The table gives the transverse speed of sound and volume per atom of 10 crystals of four elements, all of which I computed at the PBEsol level using SIESTA.

\begin{tabular}{lrrr}
\hline
crystal & structure & transverse speed of sound (km/s) & volume per atom (Å³) \\
\hline
BaGe2PbO6 & Fm-3m & 3.7 & 11.91 \\
Mg2SiGeP4 & I-4 & 3.4 & 21.71 \\
Zn2NiCuS8 & P-1 & 3.2 & 15.77 \\
Mg6SiTe2C & Fm-3m & 3.0 & 21.38 \\
Sr4MgZnN4 & Cmmm & 2.9 & 19.18 \\
MgIn4HgS8 & F-43m & 2.1 & 23.05 \\
Mg2GaCuSe4 & I-42m & 2.0 & 24.37 \\
MgHgTeSe & R3m & 1.5 & 30.84 \\
SiGePb6O2 & P4/mmm & 1.4 & 24.47 \\
NbAu3Te3Se & R3m & 1.4 & 29.83 \\
\hline
\end{tabular}

- In general, the transverse speed of sound is lower where the volume per atom is larger, although the trend is not strict.
- An exception is found for Mg2SiGeP4 and Sr4MgZnN4: the volume per atom of Mg2SiGeP4 is larger (21.71 Å³ against 19.18 Å³), yet its transverse speed of sound is higher (3.4 km/s against 2.9 km/s).
- Among the crystals, 3 contain selenium. Their mean transverse speed of sound is 1.6 km/s, compared with 2.8 km/s for the others.